### Formation energy and elastic constant C13 of crystals that contain zinc

Ran 11 crystals that contain zinc in the unnamed code with r2SCAN. The table lists the resulting formation energy and elastic constant C13. The mean atomic mass column comes from the formula, not from the calculations.

| crystal | structure | formation energy (eV/atom) | mean atomic mass (u) | C13 (GPa) |
|---|---|---|---|---|
| Mn2ZnO6 | P-31m | -1.57 | 30 | 112.98 |
| MgZn2O3 | P3m1 | -2.04 | 34 | 91.45 |
| MgZn3O4 | P3m1 | -1.94 | 36 | 106.54 |
| ZnGeN2 | R3m | -0.13 | 42 | 83.25 |
| MgZn2S3 | P3m1 | -1.21 | 42 | 42.80 |
| ZnSnO3 | R32 | -1.72 | 46 | 114.58 |
| HfZn3Al3 | R-3m | -0.15 | 65 | 39.36 |
| ZnAlSbSe | R3m | -0.53 | 73 | 30.88 |
| ZnCd5Se3S3 | P3m1 | -0.80 | 80 | 40.48 |
| K2ZnCdSb2 | P-6m2 | -0.49 | 83 | 7.74 |
| ZnGeSb2 | I-42d | -0.05 | 95 | 38.04 |

Trend: higher mean atomic mass, lower elastic constant C13. It holds for most rows, not all. Not all pairs follow. For ZnSnO3, mean atomic mass is 46 u and elastic constant C13 is 114.58 GPa. For MgZn2O3, mean atomic mass is 34 u and elastic constant C13 is 91.45 GPa. So the higher mean atomic mass comes with the higher elastic constant C13 here. ZnSnO3 has the highest elastic constant C13 in the table, 114.58 GPa. K2ZnCdSb2 has the lowest, 7.74 GPa.